I calculated densities of states near the Fermi level for 10 crystals of space group P-3m1 with LDA, using Quantum ESPRESSO. The results are collected in the table below. The crystal structures were relaxed beforehand with r2SCAN. I derived the mean atomic mass from each formula. It is not a calculated result.

```
crystal	DOS within 0.2 eV of the Fermi level (states/eV per atom)	mean atomic mass (u)
Zr2NbO6	0.7	41
K2IrF6	0.8	43
RuMo2Si6	0.5	51
Ir2RuSi6	0.5	73
SrZn2Sb2	0.0	92
CoPdSn2	0.6	101
CaSn2Sb2	0.5	104
GaAuSe2	0.4	106
In2Au2Pd	0.4	146
In2AgAu2	0.3	146
```

Of all the crystals, K2IrF6 has the highest density of states near the Fermi level, at 0.8 states/eV per atom, and SrZn2Sb2 has the lowest, at 0.0 states/eV per atom. Sorting by density of states near the Fermi level shows a tendency: the crystals with a higher density of states near the Fermi level mostly have a lower mean atomic mass. An exception is GaAuSe2: its density of states near the Fermi level (0.4 states/eV per atom) is higher than that of SrZn2Sb2 (0.0 states/eV per atom), yet its mean atomic mass (106 u) is higher than that of SrZn2Sb2 (92 u).